Calculations with r2SCAN in VASP gave the maximum atomic spin moment and gap between filled and empty levels of 11 point defects in crystals that contain manganese, which are listed in the table. The calculations used structures relaxed beforehand with PBEsol.

| crystal | crystal structure | defect | max. spin moment of an atom (μB) | gap between filled and empty levels (eV) |
|---|---|---|---|---|
| MnCO3 | R-3c | Ga-doped, cell of 40 atoms | 4.554 | 0.532 |
| MnO | R-3m | O vacancy, cell of 27 atoms | 4.435 | 1.281 |
| K2MnS2 | Ibam | 25% Ba | 3.961 | 0.309 |
| MnCuO2 | P-1 | Ag-doped, cell of 32 atoms | 3.669 | 0.782 |
| MnCrO4 | P2_1/m | 12.5% N | 2.868 | 0.000 |
| Na2Mn3O7 | P-1 | N-doped, cell of 24 atoms | 2.847 | 0.482 |
| CsMnSb | P4/nmm | Bi-doped, cell of 24 atoms | 4.128 | 0.952 |
| KMnF3 | cubic perovskite | Ni-doped, cell of 40 atoms | 4.560 | 1.866 |
| MnS | R-3m | S interstitial, cell of 29 atoms | 4.225 | 1.232 |
| NaMnO2 | P-1 | Mn vacancy, cell of 31 atoms | 3.629 | 0.065 |
| MgMnO3 | R-3 | Mn interstitial, cell of 41 atoms | 3.353 | 0.251 |

A larger gap between filled and empty levels tended to go with a larger maximum atomic spin moment. N-doped Na2Mn3O7 and the Mn vacancy in NaMnO2 went against this tendency. N-doped Na2Mn3O7 had the larger gap between filled and empty levels (0.482 eV against 0.065 eV), yet its maximum atomic spin moment (2.847 μB) was smaller than that of the Mn vacancy in NaMnO2 (3.629 μB). The comparison of Bi-doped CsMnSb with Ga-doped MnCO3 also went against the tendency: with the larger gap between filled and empty levels of the two (0.952 eV against 0.532 eV), Bi-doped CsMnSb still had the smaller maximum atomic spin moment (4.128 μB against 4.554 μB).